In a series of Quantum ESPRESSO calculations with PBEsol, the longitudinal speed of sound, minimum direct gap and elastic constant C44 were determined for 10 crystals of space group P4/nmm, and the table summarizes the outcome.

<table>
<tr><th>crystal</th><th>longitudinal speed of sound (km/s)</th><th>minimum direct gap (eV)</th><th>C44 (GPa)</th></tr>
<tr><td>NaSrP</td><td>4.05</td><td>0.3</td><td>4</td></tr>
<tr><td>KNaTe</td><td>3.19</td><td>2.0</td><td>9</td></tr>
<tr><td>RbAgS</td><td>3.14</td><td>0.6</td><td>12</td></tr>
<tr><td>RbLiS</td><td>4.05</td><td>2.9</td><td>14</td></tr>
<tr><td>PbBrF</td><td>3.04</td><td>2.5</td><td>21</td></tr>
<tr><td>NaZnAs</td><td>4.04</td><td>0.4</td><td>21</td></tr>
<tr><td>LiBeSb</td><td>4.12</td><td>0.8</td><td>24</td></tr>
<tr><td>NaLiS</td><td>5.96</td><td>3.1</td><td>25</td></tr>
<tr><td>WO3</td><td>6.77</td><td>0.6</td><td>60</td></tr>
<tr><td>ScAlN2</td><td>10.40</td><td>0.2</td><td>200</td></tr>
</table>

The longitudinal speed of sound of ScAlN2, 10.40 km/s, is the highest in the set, whereas that of PbBrF, 3.04 km/s, is the lowest. On the whole, the elastic constant C44 is higher where the longitudinal speed of sound is higher, even if not every pair of crystals follows this pattern. One pair that departs from this trend is NaSrP and PbBrF. Although the longitudinal speed of sound of NaSrP is higher (4.05 km/s compared with 3.04 km/s), its elastic constant C44 of 4 GPa is lower than the 21 GPa found for PbBrF.